The table below lists the layer spacing, mean nearest-neighbour distance and energy above the bulk of 9 sheets that contain oxygen, all calculated with PET-OMAD-S+D3(BJ) in UPET.

```
crystal       form  layer spacing (Å)  mean nearest-neighbour distance (Å)  energy above the bulk (J/m²)
Bi2S2O    2 layers             13.596                                2.478                           0.9
CdMoTeO6  2 layers              8.845                                1.886                           0.7
WMoO4     2 layers              5.054                                2.013                           0.6
Si3As2O9  2 layers              4.594                                1.656                           0.7
AgNO2     2 layers              3.674                                1.454                           0.5
WO2       4 layers              5.032                                2.030                           0.7
LaIO      2 layers              9.099                                2.720                           0.5
AlClO     3 layers              7.606                                2.004                           0.3
V2O5      2 layers              7.022                                1.691                           0.5
```

- Sorted from the largest mean nearest-neighbour distance to the smallest mean nearest-neighbour distance, the list starts with LaIO at 2.720 Å and ends with AgNO2 at 1.454 Å.
- A larger mean nearest-neighbour distance is usually found in the crystals with a larger layer spacing, although not in every case.
- The tendency does not hold for CdMoTeO6 and WO2. The layer spacing of CdMoTeO6 is larger, 8.845 Å compared with 5.032 Å, but its mean nearest-neighbour distance, 1.886 Å, is smaller than that of WO2, 2.030 Å.